Calculations with PET-MAD-S 1.6 in UPET 0.3.1 supply the density and volume per atom of the 13 crystals of space group Pmm2 shown below.

| crystal | density (g/cm³) | volume per atom (Å³) |
|---|---|---|
| Si7Sn | 3.009 | 21.7 |
| Al4Sb3P | 3.877 | 27.0 |
| AlGaAsP | 3.891 | 21.6 |
| Al2GaInSb2As2 | 4.807 | 27.3 |
| Mg2CdHgSe4 | 5.069 | 27.7 |
| Ge7Sn | 5.321 | 24.5 |
| GeSn | 5.463 | 29.1 |
| TiMo | 7.367 | 16.2 |
| HfNiSi2 | 8.247 | 14.8 |
| Ta2Nb2TeC2S | 10.197 | 14.9 |
| WMo3N4 | 10.848 | 10.1 |
| TaNbCo5Ru | 11.372 | 12.2 |
| Nb2WMo | 11.412 | 16.9 |

At the upper end of the range in volume per atom stands GeSn, with 29.1 Å³. At the lower end stands WMo3N4, with 10.1 Å³. Taken as a whole, the table shows a smaller volume per atom for crystals whose density is higher. Compare GeSn and Si7Sn: the density is higher for GeSn (5.463 g/cm³ against 3.009 g/cm³), whereas the volume per atom of GeSn is larger (29.1 Å³ against 21.7 Å³). This does not follow the tendency. That GeSn is denser than Si7Sn is explained by the mean atomic mass alone. The value for GeSn is 96 u and that for Si7Sn is 39 u, which more than compensates for the larger volume per atom of GeSn. A further exception is found in Nb2WMo and HfNiSi2: Nb2WMo has the higher density (11.412 g/cm³ against 8.247 g/cm³), yet its volume per atom (16.9 Å³) is larger than that of HfNiSi2 (14.8 Å³). The higher density of Nb2WMo compared with HfNiSi2 follows from its mean atomic mass. At 116 u against 73 u, this outweighs the larger volume per atom of Nb2WMo.